**Calculated shear modulus, band gap, transverse speed of sound and longitudinal speed of sound for crystals that contain sulfur**

Here we compare shear modulus, band gap, transverse speed of sound and longitudinal speed of sound for 16 crystals that contain sulfur. The values come from calculations with PBEsol, run in GPAW 26.7.0.

| crystal | shear modulus (GPa) | band gap (eV) | transverse speed of sound (km/s) | longitudinal speed of sound (km/s) |
|---|---|---|---|---|
| Li3NbS4 (P-43m) | 6.36 | 2.8 | 1.867 | 3.317 |
| MgHg2Te2S (P3m1) | 13.01 | 0.0 | 1.424 | 3.082 |
| Zn3PbSe2S2 (Cmm2) | 13.01 | 0.7 | 1.524 | 3.404 |
| Hg3Te2S (I-4m2) | 13.57 | 0.0 | 1.316 | 2.876 |
| Na5LiS3 (Imm2) | 16.27 | 2.6 | 2.964 | 5.336 |
| LiAlS2 (P3m1) | 17.37 | 1.4 | 2.899 | 5.678 |
| AlInS2 (Pmn2_1) | 22.65 | 1.6 | 2.388 | 3.969 |
| Zr2CdHgS6 (R32) | 25.74 | 0.8 | 2.226 | 4.854 |
| Ge3Te2S (Cm) | 31.58 | 0.4 | 2.316 | 3.859 |
| Zn3Al3AsP2S3 (Cm) | 39.13 | 1.7 | 3.351 | 6.127 |
| WS3 (ReO3 type) | 43.88 | 0.0 | 3.070 | 5.914 |
| LiIrS2 (P-3m1) | 45.23 | 1.1 | 2.544 | 4.500 |
| Ge3Se2S (Immm) | 50.85 | 0.0 | 3.047 | 4.997 |
| MgS (rock salt) | 55.31 | 2.7 | 4.531 | 7.530 |
| Ga4SeC2S (I-4) | 60.18 | 1.4 | 3.420 | 6.096 |
| TiS (I4_1md) | 113.18 | 0.0 | 4.941 | 8.188 |

Look at shear modulus and transverse speed of sound side by side. A higher shear modulus usually comes with a higher transverse speed of sound. Not every crystal fits. Ge3Te2S has a higher shear modulus than Na5LiS3 (31.58 GPa against 16.27 GPa), but a lower transverse speed of sound (2.316 km/s against 2.964 km/s). Look also at Hg3Te2S and Li3NbS4. With 13.57 GPa, Hg3Te2S has the higher shear modulus of the two, while Li3NbS4 has 6.36 GPa. In transverse speed of sound, though, Hg3Te2S comes out lower, with 1.316 km/s against 1.867 km/s for Li3NbS4. At the top of the range is TiS, with the highest shear modulus: 113.18 GPa. At the bottom is Li3NbS4, with 6.36 GPa.